Computed density of states near the Fermi level and net spin moment per atom for films that contain antimony

Calculated values of the density of states near the Fermi level and net spin moment per atom for 10 films that contain antimony are summarized below. The calculations used PBE as implemented in Quantum ESPRESSO 7.5.

| crystal | crystal structure | film | DOS within 0.2 eV of the Fermi level (states/eV per atom) | net moment per atom (μB) |
|---|---|---|---|---|
| Mn2BiSb(11-20) | P-6m2 | 6.3 Å | 0.5 | 1.795 |
| Cr2SbAs(010) | – | 7 Å, Sb at the surface | 0.7 | 1.409 |
| Cr3GeSb2(10-10) | – | 10 Å, Ge at the surface | 0.6 | 1.375 |
| MnPtSb(110) | half-Heusler | 8.8 Å | 0.4 | 1.349 |
| Mn2AlSb(100) | P2_1 | 14.8 Å | 0.7 | 1.248 |
| MnCoSb(110) | half-Heusler | 4.1 Å | 0.9 | 1.012 |
| MnBiSb3(110) | – | 8 Å, Bi at the surface | 0.6 | 0.715 |
| MnSb3P(110) | – | 8 Å, P at the surface | 0.5 | 0.693 |
| MnSb4(110) | C2/m | 7.9 Å | 0.5 | 0.680 |
| CaFe2SbP(101) | – | 7 Å, Sb at the surface | 0.8 | 0.395 |

The largest net spin moment per atom in the table belongs to Mn2BiSb(11-20) (1.795 μB), and the smallest to CaFe2SbP(101) (0.395 μB). The data give no clear sign that the net spin moment per atom depends on the density of states near the Fermi level.